**Tabulated minimum optical phonon frequency and mean nearest-neighbour distance for crystals of four elements**

The table below lists the minimum optical phonon frequency and mean nearest-neighbour distance of 11 crystals of four elements. All values were calculated with LDA using SIESTA.

```
crystal	min. optical phonon at Γ (cm⁻¹)	mean nearest-neighbour distance (Å)
SrCaSbI (Pmmm)	41.7	3.1337
Mg2HgAsP (P3m1)	95.3	2.6557
Ga2In2TeSe3 (P3m1)	19.3	2.5846
MgZnPI (P3m1)	36.5	2.4145
Al2Cu2TeS3 (C2)	67.3	2.2978
LiAgPbN2 (P-4m2)	31.5	2.2566
Ba2ZrSnO6 (P4/mmm)	94.4	2.2278
MgGeSeC (R3m)	107.2	2.0899
MgZnSn2O6 (R3)	140.3	2.0234
MgGa4CdO8 (F-43m)	128.5	2.0003
ScZnGaO4 (R3m)	101.6	1.9485
```

Of all entries, the minimum optical phonon frequency of MgZnSn2O6 is the highest, with 140.3 cm⁻¹. The minimum optical phonon frequency of Ga2In2TeSe3 is the lowest, with 19.3 cm⁻¹. The minimum optical phonon frequency and the mean nearest-neighbour distance are broadly related in the opposite sense, a higher minimum optical phonon frequency usually going with a smaller mean nearest-neighbour distance. Comparison of Mg2HgAsP with LiAgPbN2 shows a departure from this pattern. The minimum optical phonon frequency of Mg2HgAsP is higher (95.3 cm⁻¹ compared with 31.5 cm⁻¹), whereas its mean nearest-neighbour distance is larger (2.6557 Å compared with 2.2566 Å).